The mean nearest-neighbour distance, formation energy and net spin moment per atom shown for these 8 crystals of space group P-6m2 that contain vanadium are calculated values, obtained with PBEsol in GPAW.

| crystal | mean nearest-neighbour distance (Å) | formation energy (eV/atom) | net moment per atom (μB) |
|---|---|---|---|
| V2SbTe | 2.72 | -0.0974 | 0.8 |
| Ca3VAs2C | 2.57 | -0.2583 | 0.3 |
| Sc2V | 2.81 | 0.2460 | 0.2 |
| VPt4Ge | 2.55 | -0.3003 | 0.2 |
| Ta6VSiC4 | 2.28 | -0.4908 | 0.1 |
| Hf6VSiC4 | 2.36 | -0.7118 | 0.1 |
| Ti6VSiC4 | 2.20 | -0.7227 | 0.0 |
| NbV4MoC6 | 2.12 | -0.1340 | 0.0 |

Sorting the table by net spin moment per atom reveals a broad trend: crystals with a larger net spin moment per atom mostly have a larger mean nearest-neighbour distance too. The rule does not hold for every pair. Ca3VAs2C has a larger net spin moment per atom than Sc2V (0.3 μB against 0.2 μB), yet a smaller mean nearest-neighbour distance (2.57 Å against 2.81 Å).

Calculations of this kind do not show whether all of these crystals can be made. Some of them exist only on paper.